I ran PBEsol calculations in VASP on 9 selenium-doped crystals that contain oxygen, and the table below collects their distance to the site's neighbours, substitution energy and gap between filled and empty levels.

| crystal | crystal structure | defect | mean distance to neighbours (Å) | substitution energy (eV) | gap between filled and empty levels (eV) |
|---|---|---|---|---|---|
| ZrSiO4 | I4_1/amd | Se-doped, cell of 48 atoms | 2.104 | 6.7 | 3.2 |
| AlCuO2 | P6_3/mmc | Se-doped, cell of 32 atoms | 2.398 | 5.7 | 1.2 |
| SrSiO3 | P-1 | Se-doped, cell of 30 atoms | 2.159 | 4.7 | 4.0 |
| PbO2 | rutile | Se-doped, cell of 24 atoms | 2.632 | 2.5 | 0.1 |
| Na3ClO | Pm-3m | Se-doped, cell of 40 atoms | 3.114 | 2.4 | 0.0 |
| Pb2CBr2O3 | P4/mbm | Se-doped, cell of 32 atoms | 3.473 | 2.4 | 0.0 |
| Na6BrClO2 | Fm-3m | Se-doped, cell of 40 atoms | 3.110 | 2.2 | 0.0 |
| MnH4Cl2O2 | C2/m | Se-doped, cell of 36 atoms | 2.154 | 2.0 | 0.1 |
| RbYSO | Pmm2 | Se-doped, cell of 32 atoms | 2.713 | 0.4 | 1.3 |

For Se-doped SrSiO3 and Se-doped MnH4Cl2O2, a near match in distance to the site's neighbours (2.159 Å, 2.154 Å) comes with a clear gap in gap between filled and empty levels (4.0 eV, 0.1 eV). Crystals with a larger distance to the site's neighbours mostly have a smaller gap between filled and empty levels, though not in every case. Compare Se-doped RbYSO with Se-doped MnH4Cl2O2: Se-doped RbYSO has the larger distance to the site's neighbours (2.713 Å versus 2.154 Å), but a gap between filled and empty levels (1.3 eV) that is larger than that of Se-doped MnH4Cl2O2 (0.1 eV). The defects are neutral, and their energies are for atoms exchanged with the pure elements.